# The lattice parameter c and effective electron mass of crystals of space group I-42d that contain selenium

Here we collect calculated values of the lattice parameter c and effective electron mass for 8 crystals of space group I-42d that contain selenium. Every value comes from r2SCAN calculations run in VASP.

```
crystal,c (Å),electron mass (mₑ)
NaInSe2,10.68,0.2
SiSe2,9.15,0.5
GeSe2,9.54,0.7
GaCuSe2,11.10,0.1
LiGaSe2,10.82,0.3
Al2GeSe,11.57,0.3
CuBSe2,9.67,0.4
SnSe2,10.52,0.3
```

The lattice parameter c and the effective electron mass tend to move in opposite directions: a larger lattice parameter c mostly goes with a smaller effective electron mass. The trend does not hold for Al2GeSe and NaInSe2. Although the lattice parameter c of Al2GeSe is larger (11.57 Å against 10.68 Å), its effective electron mass of 0.3 mₑ is larger than the 0.2 mₑ of NaInSe2. The largest lattice parameter c in the table belongs to Al2GeSe, at 11.57 Å, and the smallest to SiSe2, at 9.15 Å. The series SiSe2 9.15 Å, GeSe2 9.54 Å, SnSe2 10.52 Å replaces one element by the next one down its group, and the lattice parameter c grows each time.